### Band gap, ionisation energy and surface energy of films with (101) faces: calculated values

In the table that follows, 9 films with (101) faces are listed together with their band gap, ionisation energy and surface energy. These values were not measured but calculated, with r2SCAN in the unnamed plane-wave code.

| crystal | crystal structure | film | band gap (eV) | ionisation energy (eV) | surface energy (J/m²) |
|---|---|---|---|---|---|
| BeO(101) | P4_2/mnm | 7.0 Å | 6.2 | 7.485 | 1.83 |
| HfGeO4(101) | I4_1/a | 13.2 Å | 4.1 | 6.460 | 1.78 |
| HfO2(101) | P4_2/nmc | 11.7 Å | 4.8 | 7.045 | 1.34 |
| Sr3Al2O6(101) | I4/mmm | 7.4 Å | 2.9 | 4.740 | 1.04 |
| LaZnPO(101) | P4/nmm | 10.9 Å | 1.3 | 2.900 | 0.89 |
| GeO2(101) | P4_12_12 | 12.3 Å | 3.9 | 8.795 | 0.82 |
| BaAlGeF(101) | P4/nmm | 3.9 Å | 1.0 | 3.397 | 0.65 |
| TiO2(101) | I4_1/amd | 7.0 Å | 3.2 | 7.969 | 0.60 |
| LiCuS(101) | P4_2/mmc | 12.7 Å | 1.3 | 3.600 | 0.31 |

The highest ionisation energy in the table was that of GeO2(101), 8.795 eV, and the lowest was that of LaZnPO(101), 2.900 eV. In most cases, a crystal with a larger band gap than another also had a higher ionisation energy. An exception was found in BeO(101) and GeO2(101). Although the band gap was larger for BeO(101) (6.2 eV) than for GeO2(101) (3.9 eV), the ionisation energy of BeO(101) was lower: 7.485 eV against 8.795 eV. The tendency was likewise broken by HfGeO4(101) when set beside TiO2(101). Its band gap was larger, 4.1 eV as opposed to 3.2 eV for TiO2(101), while its ionisation energy was lower, 6.460 eV as opposed to 7.969 eV.